Listed below are 14 crystals that contain tellurium together with their longitudinal speed of sound, elastic constant C44 and elastic constant C33. These values were obtained from calculations with HSE06 performed in the unnamed plane-wave code.

| crystal | structure | longitudinal speed of sound (km/s) | C44 (GPa) | C33 (GPa) |
|---|---|---|---|---|
| SrMnTeO6 | P312 | 6.03 | 43.0 | 128.19 |
| Al3CuP2Te2 | P-4m2 | 5.38 | 42.5 | 99.02 |
| Zn2AlAuTe4 | I-42m | 3.66 | 30.9 | 70.35 |
| Zn2AlAgTe4 | I-42m | 3.73 | 28.3 | 64.56 |
| ZnAl2Te4 | P-42m | 3.69 | 28.0 | 54.16 |
| Al2HgTe4 | P-42m | 3.19 | 21.0 | 44.65 |
| ZnTe | R3m | 3.79 | 20.3 | 93.81 |
| Al2CdTe4 | P-42m | 3.37 | 20.2 | 43.64 |
| MgHgTe2 | I-42d | 3.16 | 20.0 | 51.13 |
| Mg2Cd3Te5 | I-4m2 | 3.42 | 19.6 | 49.36 |
| MgCdTe2 | P-4m2 | 3.48 | 19.4 | 48.88 |
| NaZn2AlTe4 | I-42m | 3.53 | 18.1 | 48.17 |
| CdTe | R3m | 3.23 | 12.4 | 68.25 |
| MgTe | R3m | 3.83 | 11.6 | 60.93 |

In most cases, a higher elastic constant C33 was accompanied by a higher longitudinal speed of sound. This did not hold for CdTe and NaZn2AlTe4. The elastic constant C33 of CdTe, 68.25 GPa, exceeded that of NaZn2AlTe4, 48.17 GPa, but the longitudinal speed of sound of CdTe was lower, at 3.23 km/s against 3.53 km/s. The longitudinal speed of sound ranged from 3.16 km/s for MgHgTe2 to 6.03 km/s for SrMnTeO6.